**Band gaps of crystals that contain bromine**

For 11 crystals that contain bromine, we compute the band gaps with WC, using FLEUR, and collect the results in the table below. For the geometry, we rely on a prior relaxation with PBEsol. The column for mean atomic mass needs no calculation, since the formula alone determines it.

| crystal | mean atomic mass (u) | band gap (eV) |
|---|---|---|
| LiBr (rock salt) | 43.4 | 5.0 |
| Sr2TiBr2N2 (I4/mmm) | 58.7 | 0.2 |
| YInAsBr3 (Pmmm) | 86.4 | 0.0 |
| PbBr2 (Pnma) | 122.3 | 3.0 |
| Rb3NaBr4 (Pm-3m) | 74.9 | 3.9 |
| RbBr (CsCl type) | 82.7 | 4.1 |
| RbNaBr2 (P4/mmm) | 67.1 | 3.7 |
| Ag2BrF (P4/mmm) | 78.7 | 0.0 |
| Y2AsBr3 (P4/mmm) | 82.1 | 0.0 |
| RbNa3Br4 (Pm-3m) | 59.3 | 3.7 |
| Fe2PBr (R-3m) | 55.6 | 0.0 |

With a mean atomic mass of 82.7 u for RbBr and 82.1 u for Y2AsBr3, the two crystals are almost equal in this respect, yet the band gap is 4.1 eV for RbBr and 0.0 eV for Y2AsBr3. The band gap does not follow the mean atomic mass in any clear way here.